The table below lists densities of states near the Fermi level for 14 crystals that contain tungsten, calculated with SCAN in VASP. Structural relaxation was done separately, with PBEsol, before these runs. Mean atomic mass is taken from the formula and is not an output of the calculations.

```
crystal,structure,DOS within 0.2 eV of the Fermi level (states/eV per atom),mean atomic mass (u)
ZrW3Si4,Pmm2,0.40,94
TaW7,C2/m,0.37,183
Nb2WCN2,P-6m2,0.24,68
AgW,Cmmm,0.63,146
K2AgWI6,Fm-3m,1.08,113
Ti2TaNbW4,P2/m,1.08,138
Ti2W2Si3Ge,Pmm2,0.36,78
W2Si3C5,R3m,0.27,51
Ca2ReWO6,Fm-3m,0.30,55
NbWO4,Cmmm,0.46,57
TiWO5,Amm2,0.06,45
AgW,CsCl type,1.14,146
WSiC2,P6_3mc,0.42,59
WO2,rutile,0.29,72
```

The highest density of states near the Fermi level in the table belongs to AgW (CsCl type) at 1.14 states/eV per atom, the lowest to TiWO5 at 0.06 states/eV per atom. Crystals with a higher density of states near the Fermi level mostly have a higher mean atomic mass as well.

An exception: K2AgWI6 has a density of states near the Fermi level of 1.08 states/eV per atom against 0.37 states/eV per atom for TaW7, so the higher value, but a mean atomic mass of 113 u against 183 u, which is lower. Mean density of states near the Fermi level is 0.95 states/eV per atom for the 3 crystals that contain silver and 0.39 states/eV per atom for the rest.